# Films that contain phosphorus, calculated mean nearest-neighbour distance, maximum atomic spin moment and density of states near the Fermi level

Using the unnamed code with PBEsol, we computed the mean nearest-neighbour distance, maximum atomic spin moment and density of states near the Fermi level of 11 films that contain phosphorus. The table gives the values.

```
crystal            crystal structure                     film  mean nearest-neighbour distance (Å)  max. spin moment of an atom (μB)  DOS within 0.2 eV of the Fermi level (states/eV per atom)
CaCo2P2(100)                  I4/mmm                    3.8 Å                               2.2553                              0.00                                                       0.90
Mn2CoNiP2(010)                P2_1/m                    3.4 Å                               2.2581                              2.90                                                       0.71
BaMn2P2(101)                  I4/mmm                    3.6 Å                               2.4025                              2.58                                                       0.92
MnCoP(010)                      Pnma                    6.8 Å                               2.2182                              3.00                                                       0.67
MnCo2WP2(100)                 Pmn2_1                    7.1 Å                               2.2469                              2.85                                                       0.90
Mn2PtRuP2(100)                Pmn2_1                    3.6 Å                               2.3846                              3.58                                                       0.74
Ti2Cr2Sb3P(10-10)                  –   14 Å, P at the surface                               2.6149                              2.52                                                       0.63
NaMnP(100)                    P4/nmm                    9.3 Å                               2.4693                              2.49                                                       0.53
Mn2P(10-10)                    P-62m                   20.8 Å                               2.2860                              2.50                                                       0.87
Mn4P3Te(100)                       –  10 Å, Te at the surface                               2.3123                              2.58                                                       0.76
CaFe2P2(100)                  I4/mmm                    7.6 Å                               2.3094                              0.93                                                       0.72
```

The largest maximum atomic spin moment in the table was found for Mn2PtRuP2(100), at 3.58 μB. The smallest maximum atomic spin moment was that of CaCo2P2(100), at 0.00 μB. We found no clear connection between the mean nearest-neighbour distance and the maximum atomic spin moment of these crystals. The mean nearest-neighbour distance hardly separated CaCo2P2(100) (2.2553 Å) from Mn2CoNiP2(010) (2.2581 Å). The maximum atomic spin moment did: 0.00 μB for CaCo2P2(100), 2.90 μB for Mn2CoNiP2(010). Averaged over the 8 crystals that contain manganese, the maximum atomic spin moment was 2.81 μB. For the remaining crystals the mean was 1.15 μB.